**Band gaps for crystals of space group I-42d**

Calculations with PBEsol in Quantum ESPRESSO supplied the band gaps shown here for 8 crystals of space group I-42d. Mean atomic mass is not a calculated result but follows from the chemical formula.

```
crystal,band gap (eV),mean atomic mass (u)
KGaSe2,1.727,66.7
GaInP2,1.102,61.6
SiSn3,0.000,96.1
LiBO2,7.165,12.4
Ge2SiN4,2.583,32.8
SiSnP2,0.000,52.2
MgSnAs2,0.473,73.2
BeSnO2,0.556,39.9
```

As a rule, though not always, the entries with a higher mean atomic mass show a smaller band gap. Consider KGaSe2 and SiSnP2. Although the mean atomic mass of KGaSe2 is higher (66.7 u against 52.2 u), its band gap is larger: 1.727 eV against 0.000 eV. Averaged over the 4 crystals that contain tin, the band gap is 0.257 eV. For the rest, it is 3.144 eV.